Results for crystals of space group P-3m1: Fermi velocity, degree of spin polarisation near the Fermi level and maximum atomic spin moment

The Fermi velocity, degree of spin polarisation near the Fermi level and maximum atomic spin moment of 18 crystals of space group P-3m1 are listed below. They were computed with FLEUR MaX-R8.1, using PBE. The geometry of each crystal was relaxed beforehand, using PBEsol. Unlike the other columns, the mean atomic mass comes from the formula alone.

| crystal | mean Fermi velocity (×10⁵ m/s) | mean atomic mass (u) | degree of spin polarisation (%) | max. spin moment of an atom (μB) |
|---|---|---|---|---|
| MnZnTe2 | 4.11 | 93.9 | 1 | 4.02 |
| ZrCrSb2 | 3.59 | 96.7 | 26 | 2.78 |
| MnCdTe2 | 3.79 | 105.6 | 5 | 4.12 |
| CrFeTe2 | 3.90 | 90.8 | 75 | 3.04 |
| CrPtTe2 | 4.88 | 125.6 | 6 | 3.01 |
| NiPd | 2.07 | 82.6 | 75 | 0.82 |
| MnMoP2 | 3.98 | 53.2 | 1 | 1.54 |
| CrFeBi2 | 2.66 | 131.5 | 47 | 2.92 |
| MnCrTe2 | 3.19 | 90.5 | 2 | 3.61 |
| MnHgTe2 | 3.69 | 127.7 | 18 | 2.73 |
| MnCoTe2 | 3.32 | 92.3 | 7 | 3.28 |
| FePd | 3.06 | 81.1 | 67 | 2.85 |
| VMnP2 | 2.58 | 42.0 | 7 | 1.47 |
| MnCrSe2 | 2.89 | 66.2 | 70 | 3.76 |
| KErH2 | 0.52 | 52.1 | 81 | 2.38 |
| NiPt | 2.33 | 126.9 | 73 | 0.83 |
| KPrH2 | 1.13 | 45.5 | 68 | 2.30 |
| FeCo2 | 3.01 | 57.9 | 49 | 2.35 |

The table shows an inverse link. A higher degree of spin polarisation near the Fermi level mostly comes with a lower Fermi velocity. The tendency fails for CrFeTe2 and VMnP2. Of the two, CrFeTe2 has the higher degree of spin polarisation near the Fermi level, with 75 % against 7 %. But the Fermi velocity of CrFeTe2 is higher: 3.90 ×10⁵ m/s against 2.58 ×10⁵ m/s.